Computed density of states near the Fermi level and elastic constant C11 of crystals of two elements

Here 10 crystals of two elements are listed with density of states near the Fermi level and elastic constant C11. These values were calculated in VASP with PBEsol. Unlike the other columns, the mean atomic mass follows directly from the formula.

```
crystal             DOS within 0.2 eV of the Fermi level (states/eV per atom)  mean atomic mass (u)  C11 (GPa)
PtBi2 (I4/mmm)                                                            0.4                204.35       96.3
LiPt5 (P6/mmm)                                                            0.7                163.72      261.1
PdGe2 (fluorite)                                                          0.4                 83.89      125.7
Cu7W (Fm-3m)                                                              1.0                 78.58      219.8
Na3Au (Fm-3m)                                                             0.3                 66.48       24.3
Ni4Mo (I4/m)                                                              1.0                 66.14      355.8
AgF (rock salt)                                                           0.6                 63.43       90.0
Mg2Sb (I4/mmm)                                                            0.3                 56.79       82.5
MnSi2 (P4/mmm)                                                            0.6                 37.04      351.1
Al3Cu (Cu3Au type)                                                        0.4                 36.12      177.8
```

The elastic constant C11 ranges from 24.3 GPa for Na3Au to 355.8 GPa for Ni4Mo. In most pairs of crystals, the one with the higher density of states near the Fermi level also has the higher elastic constant C11. Compare AgF with Al3Cu. The density of states near the Fermi level of AgF is higher: 0.6 states/eV per atom against 0.4 states/eV per atom. The elastic constant C11 of AgF is lower: 90.0 GPa against 177.8 GPa.